## Computed formation energy, density and volume per atom of crystals of space group Pc

Calculations with MACE-MPA-0+D3(BJ) in MACE 0.3.16 supplied the formation energy, density and volume per atom shown here for 11 crystals of space group Pc. Mean atomic mass is not a calculated result but follows from the chemical formula.

| crystal | formation energy (eV/atom) | density (g/cm³) | mean atomic mass (u) | volume per atom (Å³) |
|---|---|---|---|---|
| SiGeO4 | -2.3973 | 2.998 | 27.5 | 15.21 |
| Li2AlGaO4 | -2.5810 | 3.429 | 21.8 | 10.57 |
| NaLiNb2Br12 | -1.3159 | 4.172 | 73.4 | 29.22 |
| ZnAg2SiS4 | -0.5622 | 4.419 | 54.7 | 20.55 |
| MgZnCd2Se4 | -0.7584 | 4.912 | 78.8 | 26.64 |
| Al3InO6 | -2.7977 | 5.240 | 29.2 | 9.25 |
| ZnAg2SiSO3 | -1.3110 | 5.578 | 48.7 | 14.49 |
| ZnAg2SiO4 | -1.5575 | 5.868 | 46.7 | 13.20 |
| HfTiO4 | -3.5004 | 7.395 | 48.4 | 10.87 |
| HfGeO4 | -2.8047 | 8.291 | 52.5 | 10.52 |
| TaNbP2 | -1.0224 | 9.261 | 84.0 | 15.05 |

Across the table, volume per atom mostly increases along with formation energy, so a higher formation energy tends to mean a larger volume per atom. For ZnAg2SiS4 (formation energy -0.5622 eV/atom, volume per atom 20.55 Å³) and NaLiNb2Br12 (formation energy -1.3159 eV/atom, volume per atom 29.22 Å³), the tendency fails: the higher formation energy belongs to ZnAg2SiS4, yet its volume per atom is smaller.

Al3InO6 is another exception: its formation energy is higher than that of HfTiO4 (-2.7977 eV/atom vs. -3.5004 eV/atom), yet its volume per atom is smaller (9.25 Å³ vs. 10.87 Å³). Splitting the table, the 7 crystals that contain oxygen average 12.02 Å³ in volume per atom, while the others average 22.87 Å³.